### Minimum direct gap, mean nearest-neighbour distance and density of crystals that contain chlorine

Logged here are 8 crystals that contain chlorine with their minimum direct gap, mean nearest-neighbour distance and density, computed at the PBEsol level using VASP.

| crystal | minimum direct gap (eV) | mean nearest-neighbour distance (Å) | density (g/cm³) |
|---|---|---|---|
| SrAgSCl (P4/nmm) | 1.2 | 2.76 | 4.96 |
| La2NCl3 (Ibam) | 3.3 | 2.62 | 4.67 |
| Rb6Br5Cl (C2/m) | 4.1 | 3.48 | 3.96 |
| Cs4HfSnCl12 (R-3m) | 3.0 | 2.71 | 3.77 |
| GaCuCl4 (Cmmm) | 0.2 | 2.37 | 3.69 |
| RbBa2PCl2 (P-6m2) | 1.3 | 3.21 | 3.68 |
| K2GaAgCl6 (Fm-3m) | 0.7 | 2.63 | 3.13 |
| Na3BrCl2 (P-6m2) | 3.8 | 2.84 | 2.59 |

As far as this table goes, knowing the minimum direct gap of a crystal tells one little about its density. Of the crystals listed, SrAgSCl has the highest density, at 4.96 g/cm³, whilst Na3BrCl2 has the lowest, at 2.59 g/cm³.